The 13 crystals that contain bromine below are listed with their band gaps, computed by PBEsol in FLEUR MaX-R8.1. Structures: relaxed with PBE prior to these calculations. Unlike the other columns, the mean atomic mass requires no calculation beyond the formula.

```
crystal           structure  band gap (eV)  mean atomic mass (u)
NaCaLaBr6              P312            3.6                  75.7
Ba2MgBr6              P-3m1            2.6                  86.5
KScBr4                 Cmmm            2.4                  67.3
KScPBr                  R3m            2.1                  48.7
NaScPBr                 R3m            2.0                  44.7
RbScPBr                 R3m            2.0                  60.3
CsScPBr                 R3m            1.7                  72.2
CsPbBr3    cubic perovskite            1.7                 116.0
CsGeBr3                 R3m            1.4                  89.1
CaCdAsBr               Pmm2            1.0                  76.8
Mg2PBr                  R3m            0.3                  39.9
Cd2AsBr                P3m1            0.0                  94.9
ZrBrCl               P4/nmm            0.0                  68.9
```

Values of band gap along a group: NaScPBr 2.0 eV, KScPBr 2.1 eV, RbScPBr 2.0 eV, CsScPBr 1.7 eV. The steps down the group do not all change the band gap in the same direction. No trend linking band gap to mean atomic mass is evident in the data.